We calculated the maximum gap near the Fermi level and defect formation energy of 7 arsenic vacancies in crystals that contain arsenic with r2SCAN in GPAW and give the results in the table.

```
crystal,crystal structure,defect,max. gap near the Fermi level (eV),defect formation energy (eV)
AlIn2AsP2,Imm2,"As vacancy, cell of 29 atoms",1.11,3.859
AlAs,wurtzite,"As vacancy, cell of 47 atoms",1.07,4.633
GeAsSe,–,"As vacancy, sheet, cell of 23 atoms",0.94,1.965
Tl3AsSe3,R3m,"As vacancy, cell of 27 atoms",0.75,1.842
Ga3InAs4,P-43m,"As vacancy, cell of 31 atoms",0.60,3.257
AlBAs2,I2_12_12_1,"As vacancy (site 3 of 3), cell of 31 atoms",0.52,3.097
BAs,zinc blende,"As vacancy, cell of 31 atoms",0.51,5.940
```

In this table the maximum gap near the Fermi level and the defect formation energy show no clear relation. The maximum gap near the Fermi level ranges from 0.51 eV for the As vacancy in BAs up to 1.11 eV for the As vacancy in AlIn2AsP2.

For these energies, the defects are taken as neutral and the atoms are exchanged with the pure elements.